Table of density of states near the Fermi level and surface energy for films with (11-20) faces

We calculated the density of states near the Fermi level and surface energy of 9 films with (11-20) faces with PBE in GPAW, and the table summarizes the results.

| crystal | crystal structure | film | DOS within 0.2 eV of the Fermi level (states/eV per atom) | surface energy (J/m²) |
|---|---|---|---|---|
| TiCu(11-20) | WC type | 4.1 Å | 1.35 | 1.5 |
| Pd2TeSe(11-20) | P-6m2 | 4.1 Å | 1.19 | 0.4 |
| FeNi(11-20) | R-3m | 5.0 Å | 1.10 | 2.2 |
| LiPt(11-20) | WC type | 4.1 Å | 0.88 | 1.5 |
| BaZrO2(11-20) | R3m | 7.5 Å | 0.66 | 0.1 |
| Al3CoNiAg(11-20) | P3m1 | 8.4 Å | 0.61 | 1.3 |
| PdTe(11-20) | NiAs type | 8.4 Å | 0.53 | 0.4 |
| ZnCuS2(11-20) | P3m1 | 5.6 Å | 0.53 | 0.4 |
| TaNb3N4(11-20) | P-6m2 | 7.4 Å | 0.49 | 2.5 |

TaNb3N4(11-20) has the highest surface energy in the table (2.5 J/m²), and BaZrO2(11-20) the lowest (0.1 J/m²). Knowing the surface energy of a crystal in this table tells you little about its density of states near the Fermi level.